# Computed density and formation energy of selected crystals of space group Cmcm that contain germanium

The table below gives the density and formation energy of 6 crystals of space group Cmcm that contain germanium. All values were calculated with SevenNet-0 in SevenNet 0.13.0.

| crystal | density (g/cm³) | formation energy (eV/atom) |
|---|---|---|
| MgGe2O5 | 4.70 | -1.9261 |
| MoSiGe | 7.47 | -0.3740 |
| SiGe3 | 4.52 | -0.0177 |
| Na2ZnGe | 3.20 | -0.1653 |
| MgGeO3 | 5.11 | -2.0347 |
| Li2ZnGe | 3.71 | -0.3025 |

- Crystals with a higher formation energy mostly have a lower density.
- Compare MoSiGe with MgGe2O5. The formation energy of MoSiGe is higher (-0.3740 eV/atom against -1.9261 eV/atom), while its density is higher (7.47 g/cm³ against 4.70 g/cm³), contrary to the tendency.
- The formation energy ranges from -2.0347 eV/atom for MgGeO3 to -0.0177 eV/atom for SiGe3.